We calculated distance to the site's neighbours, density of states near the Fermi level and change in volume per atom for 15 point defects in crystals that contain boron with r2SCAN+rVV10, running the unnamed code. The values follow.

| crystal | crystal structure | defect | mean distance to neighbours (Å) | DOS within 0.4 eV of the Fermi level (states/eV per atom) | change in volume (%) |
|---|---|---|---|---|---|
| WB2 | P6_3/mmc | Ta-doped, cell of 48 atoms | 2.35 | 0.249 | 0.3 |
| Fe5SiB2 | I4/mcm | Al-doped, cell of 32 atoms | 2.32 | 0.539 | 3.2 |
| Co2B | I4/mcm | P-doped, cell of 24 atoms | 2.20 | 0.704 | 2.8 |
| AlBP2 | C2/m | Ge-doped, cell of 48 atoms | 2.25 | 0.073 | 0.3 |
| YB4 | P4/mbm | Zr-doped, cell of 40 atoms | 2.79 | 0.112 | -1.1 |
| Ni2B | I4/mcm | N-doped, cell of 24 atoms | 2.15 | 0.624 | 0.6 |
| Al4B4AsN7 | Pm | 14.3% C | 1.51 | 0.029 | 1.1 |
| ThCr2B6 | Immm | 5.56% F | 2.09 | 0.427 | 2.8 |
| Mo5SiB2 | I4/mcm | 5% Cr | 2.34 | 0.602 | -1.1 |
| VB2 | P6/mmm | Ti-doped, cell of 24 atoms | 2.31 | 0.364 | 1.2 |
| Ru2B3 | P6_3/mmc | Ni-doped, cell of 40 atoms | 2.13 | 0.219 | -0.6 |
| NiB | Cmcm | 25% Cu | 2.19 | 0.336 | 3.0 |
| ThNi2B2C | I4/mmm | Fe-doped, cell of 30 atoms | 2.05 | 0.478 | -0.1 |
| Fe2B | I4/mcm | C-doped, cell of 24 atoms | 2.16 | 0.458 | -0.3 |
| MgB2 | P6/mmm | Ag-doped, cell of 72 atoms | 2.53 | 0.206 | 0.3 |

No clear link between change in volume per atom and density of states near the Fermi level appears here. P-doped Co2B has the highest density of states near the Fermi level in the table, 0.704 states/eV per atom. The lowest belongs to Al4B4AsN7 with 14.3% C, with 0.029 states/eV per atom.